Values of work function, density of states near the Fermi level and surface energy are given for 11 films that contain silicon. All were calculated with r2SCAN in GPAW.

| crystal | crystal structure | film | work function (eV) | DOS within 0.2 eV of the Fermi level (states/eV per atom) | surface energy (J/m²) |
|---|---|---|---|---|---|
| TiNiSi4(101) | P4/mmm | 12.6 Å | 5.04 | 0.445 | 1.5 |
| NiIrSiGe(110) | Pmm2 | 4.5 Å | 4.99 | 0.580 | 1.1 |
| CoIrSiGe(001) | P2_1 | 9.4 Å | 4.73 | 0.679 | 1.4 |
| NiPtSi2(010) | Pmc2_1 | 5.8 Å | 4.72 | 0.613 | 2.1 |
| WSiC2(11-20) | R3m | 4.6 Å | 4.62 | 0.426 | 2.0 |
| WMoSi4(010) | Cmmm | 11.7 Å | 4.54 | 0.290 | 2.5 |
| TiWSi2(100) | Pmn2_1 | 6.0 Å | 4.49 | 0.611 | 1.9 |
| TiNbSi2Ge2(100) | C2 | 6.4 Å | 4.26 | 0.510 | 1.8 |
| TiTaSi4(110) | F222 | 6.2 Å | 4.22 | 0.575 | 2.6 |
| V2SiC(11-20) | R-3m | 8.6 Å | 4.12 | 0.661 | 2.3 |
| SrAuSi3(100) | I4mm | 6.6 Å | 3.98 | 0.451 | 0.8 |

Sorting the entries by surface energy does not bring the density of states near the Fermi level into any clear order.